Each row of the table is one of 17 crystals of space group P2_13. The columns give the linear thermal expansion coefficient at 300 K, Grüneisen parameter and maximum zone-centre phonon frequency without LO shift. All entries were obtained with PBEsol in VASP.

```
crystal  linear thermal expansion at 300 K (×10⁻⁶/K)  Grüneisen parameter at 300 K  max. phonon at Γ, no LO shift (cm⁻¹)
PdBiSe                                          9.48                         1.477                                   181
PdAsSe                                          8.24                         1.338                                   228
GaRh                                            9.59                         2.006                                   262
PdSbS                                           8.74                         1.381                                   278
IrAsSe                                          6.02                         1.453                                   278
NiAsS                                           9.15                         1.379                                   329
AlPd                                           10.48                         1.971                                   345
CoSbS                                           8.45                         1.472                                   350
AlRu                                            7.68                         1.722                                   407
CoSi                                            8.26                         1.812                                   441
RuSi                                            5.64                         1.418                                   447
ReSi                                            6.09                         1.825                                   450
FeSi                                            6.91                         1.565                                   482
SnSO                                            8.55                         1.225                                   517
TiSO                                            6.37                         1.139                                   572
ZrSO                                            5.32                         1.027                                   584
HfSO                                            5.06                         1.018                                   606
```

Where the linear thermal expansion coefficient at 300 K is larger, the maximum zone-centre phonon frequency without LO shift is mostly lower. SnSO and IrAsSe go against this tendency. SnSO has the larger linear thermal expansion coefficient at 300 K, 8.55 ×10⁻⁶/K against 6.02 ×10⁻⁶/K. Yet its maximum zone-centre phonon frequency without LO shift is higher, 517 cm⁻¹ against 278 cm⁻¹. IrAsSe and ReSi are close in linear thermal expansion coefficient at 300 K, with 6.02 ×10⁻⁶/K and 6.09 ×10⁻⁶/K. They are far apart in maximum zone-centre phonon frequency without LO shift, with 278 cm⁻¹ and 450 cm⁻¹.